**Screening point defects in crystals that contain scandium by density of states near the Fermi level, change in volume per atom and distance to the site's neighbours**

For each of 15 point defects in crystals that contain scandium, we calculated the density of states near the Fermi level, change in volume per atom and distance to the site's neighbours with PBEsol, using Quantum ESPRESSO.

\begin{tabular}{lrrrrr}
\hline
crystal & crystal structure & defect & DOS within 0.4 eV of the Fermi level (states/eV per atom) & change in volume (\%) & mean distance to neighbours (Å) \\
\hline
Sc3ZrN4 & Pm-3m & P-doped, cell of 32 atoms & 0.16 & 3.376 & 2.405 \\
MgScGe2 & Amm2 & 25\% Na & 0.42 & 2.905 & 2.947 \\
ScTi3N4 & R-3m & 16.7\% Nb & 0.35 & 1.568 & 2.186 \\
LiScTaS4 & P2/m & 6.25\% Cl & 0.25 & 1.322 & 2.725 \\
ScNbCS & R3m & 25\% B & 0.40 & 1.234 & 2.277 \\
ScNi & P4/mmm & 12.5\% Pt, +3\% biaxial strain in the (001) plane & 0.71 & 0.937 & 2.939 \\
ScTaCO & P-6m2 & B-doped, cell of 32 atoms & 0.23 & 0.837 & 2.221 \\
ScTe & P6\_3/mmc & 6.25\% Zr & 0.61 & -0.004 & 2.917 \\
Sc5Pb3 & P6\_3/mcm & Bi-doped, cell of 32 atoms & 0.79 & -0.019 & 3.171 \\
YSc6N7 & R-3m & 4.76\% O & 0.07 & -0.201 & 2.291 \\
ScIr2 & cubic Laves & Ti-doped, cell of 24 atoms & 0.82 & -0.615 & 3.037 \\
ScAuSi & P-6m2 & 12.5\% Ti & 0.37 & -1.241 & 2.991 \\
ScZr2CN2 & P3m1 & 12.5\% Nb & 0.23 & -1.274 & 2.254 \\
YSc2N3 & P-3m1 & Hf-doped, cell of 36 atoms & 0.07 & -1.410 & 2.235 \\
Sc2BC2 & I4/mmm & Ti-doped, cell of 25 atoms & 0.34 & -1.952 & 2.214 \\
\hline
\end{tabular}

Crystals with a larger distance to the site's neighbours tend to have a higher density of states near the Fermi level as well, though not without exceptions. The trend has exceptions. YSc6N7 with 4.76% O has a larger distance to the site's neighbours than ScTi3N4 with 16.7% Nb (2.291 Å against 2.186 Å), yet its density of states near the Fermi level, 0.07 states/eV per atom, is lower than that of ScTi3N4 with 16.7% Nb, 0.35 states/eV per atom.